Table of crystals of space group Pm-3n with computed volume per atom, density of states near the Fermi level, formation energy and density

For 11 crystals of space group Pm-3n, we calculated volume per atom, density of states near the Fermi level, formation energy and density with PBEsol as implemented in SIESTA, and the results are collected below.

| crystal | volume per atom (Å³) | DOS within 0.2 eV of the Fermi level (states/eV per atom) | formation energy (eV/atom) | density (g/cm³) |
|---|---|---|---|---|
| Hf3Pt | 19.0 | 1.079 | −0.566 | 16.0 |
| Nb3Sn | 18.3 | 1.519 | −0.194 | 9.0 |
| Ti3Sn | 17.5 | 1.650 | −0.332 | 6.2 |
| Nb3Pt | 16.9 | 1.272 | −0.423 | 11.6 |
| Ta3Si | 16.3 | 1.048 | −0.318 | 14.5 |
| Ti3Au | 16.1 | 0.967 | −0.403 | 8.8 |
| GaMo3 | 14.9 | 0.447 | −0.171 | 9.9 |
| Mo3Ge | 14.9 | 0.514 | −0.171 | 10.0 |
| Mo3Si | 14.5 | 0.489 | −0.364 | 9.1 |
| Re3Si | 14.2 | 0.927 | 0.224 | 17.2 |
| Cr3Si | 11.2 | 0.680 | −0.386 | 6.8 |

The volume per atom and the density of states near the Fermi level move in the same direction for most of these crystals, with a larger volume per atom generally meaning a higher density of states near the Fermi level. The tendency does not hold for GaMo3 compared with Cr3Si. Although the volume per atom of GaMo3 is larger, at 14.9 Å³ against 11.2 Å³, its density of states near the Fermi level of 0.447 states/eV per atom is lower than the 0.680 states/eV per atom of Cr3Si.